**The minimum direct gaps of crystals of space group P3m1**

Listed below are the minimum direct gaps of 9 crystals of space group P3m1, as calculated in GPAW with HSE06@PBE. The calculations were performed on crystal structures that had first been relaxed with LDA. The mean atomic mass listed in the table is not a result of the calculations but follows directly from the chemical formula.

```json
[
  {"crystal": "SiC", "minimum direct gap (eV)": 4.191, "mean atomic mass (u)": 20.05},
  {"crystal": "Ga3AlN4", "minimum direct gap (eV)": 3.841, "mean atomic mass (u)": 36.52},
  {"crystal": "MgCdS2", "minimum direct gap (eV)": 3.095, "mean atomic mass (u)": 50.21},
  {"crystal": "Zn4SeS3", "minimum direct gap (eV)": 2.934, "mean atomic mass (u)": 54.58},
  {"crystal": "MgZnSe2", "minimum direct gap (eV)": 2.774, "mean atomic mass (u)": 61.91},
  {"crystal": "GaIn2AsP2", "minimum direct gap (eV)": 1.231, "mean atomic mass (u)": 72.71},
  {"crystal": "Cd6SeS5", "minimum direct gap (eV)": 1.713, "mean atomic mass (u)": 76.14},
  {"crystal": "GaAlSb2", "minimum direct gap (eV)": 0.835, "mean atomic mass (u)": 85.06},
  {"crystal": "YAgSe2", "minimum direct gap (eV)": 2.634, "mean atomic mass (u)": 88.68}
]
```

- Among these crystals, the minimum direct gap is largest for SiC (4.191 eV) and smallest for GaAlSb2 (0.835 eV).
- On the whole, the minimum direct gap is smaller where the mean atomic mass is higher.
- The tendency does not hold for YAgSe2 and GaIn2AsP2. The mean atomic mass is 88.68 u for YAgSe2 and 72.71 u for GaIn2AsP2, but the minimum direct gap of YAgSe2, 2.634 eV, is larger than the 1.231 eV of GaIn2AsP2.